The change in volume per atom and distance to the site's neighbours of 7 point defects in crystals that contain tin were determined by PBE+D3(BJ) calculations in GPAW and are presented below.

| crystal | crystal structure | defect | change in volume (%) | mean distance to neighbours (Å) |
|---|---|---|---|---|
| TiSn2Se6 | P-3m1 | 16.7% P | -4.61 | 2.5095 |
| GeSnSe4 | P-3m1 | In-doped, cell of 24 atoms | -2.33 | 2.7223 |
| ZnSnSe2 | R3m | 25% Al | -0.49 | 2.3878 |
| HfSnS4 | P3m1 | 25% Sb | 0.41 | 2.6244 |
| HfSn2SeS5 | P3m1 | 5% Sb | 0.50 | 2.9255 |
| HfSnTeSe3 | P3m1 | 16.7% Cl | 1.47 | 2.8726 |
| Sn2Te2SeS | P3m1 | 25% Bi | 1.69 | 2.9259 |

In general, the change in volume per atom is larger where the distance to the site's neighbours is larger, although the relation is not strict. This tendency is not without exceptions. Although TiSn2Se6 with 16.7% P has the larger distance to the site's neighbours (2.5095 Å against 2.3878 Å for ZnSnSe2 with 25% Al), its change in volume per atom of -4.61 % is smaller than that of ZnSnSe2 with 25% Al, -0.49 %.